**Table of volume per atom and density of states near the Fermi level, crystals that contain molybdenum**

The table below lists the volume per atom and density of states near the Fermi level of 11 crystals that contain molybdenum, calculated with rev-vdW-DF2 in VASP.

```
crystal     structure  volume per atom (Å³)  DOS within 0.2 eV of the Fermi level (states/eV per atom)
MoSnS4           P2/m                20.636                                                       0.39
Ti2AlMo        P4/mmm                15.916                                                       0.68
ZrMoCl4          P2/m                19.795                                                       0.32
TaMoSe4          P2/m                21.047                                                       0.54
Nb2Mo2As3C       P3m1                15.198                                                       0.44
PdMoSe4          P2/m                20.862                                                       0.69
VMoP2Cl2        P-6m2                16.823                                                       0.89
ZrPtMoSe6          R3                22.681                                                       0.48
Hf2MoTe3S3         Cm                23.738                                                       0.59
Ti2Mo3           C2/m                15.692                                                       1.05
ReMoS4             Cm                17.644                                                       0.46
```

The volume per atom and the density of states near the Fermi level do not appear to be related in any clear way here.